**Crystals of space group R-3m: band gaps**

The table lists the band gaps of 10 crystals of space group R-3m, calculated with G0W0@PBE in VASP. Before these runs, LDA relaxes each crystal structure. The mean atomic mass column reflects the formula of each crystal, not a computed value.

\begin{tabular}{lrr}
\hline
crystal & band gap (eV) & mean atomic mass (u) \\
\hline
MgZnO2 & 4.9 & 30.4 \\
LaAgO2 & 2.8 & 69.7 \\
K2BrCl & 7.5 & 48.4 \\
CsICl2 & 4.4 & 82.7 \\
KLaO2 & 5.3 & 52.5 \\
NaTlF4 & 5.3 & 50.6 \\
NaBiF4 & 7.1 & 51.3 \\
ScGaN2 & 2.6 & 35.7 \\
K2ICl & 6.3 & 60.1 \\
LiAlSe2 & 2.6 & 48.0 \\
\hline
\end{tabular}

The mean atomic mass hardly separates K2BrCl (48.4 u) from LiAlSe2 (48.0 u), while the band gap does: 7.5 eV against 2.6 eV. These results do not tie the band gap to the mean atomic mass in any consistent way.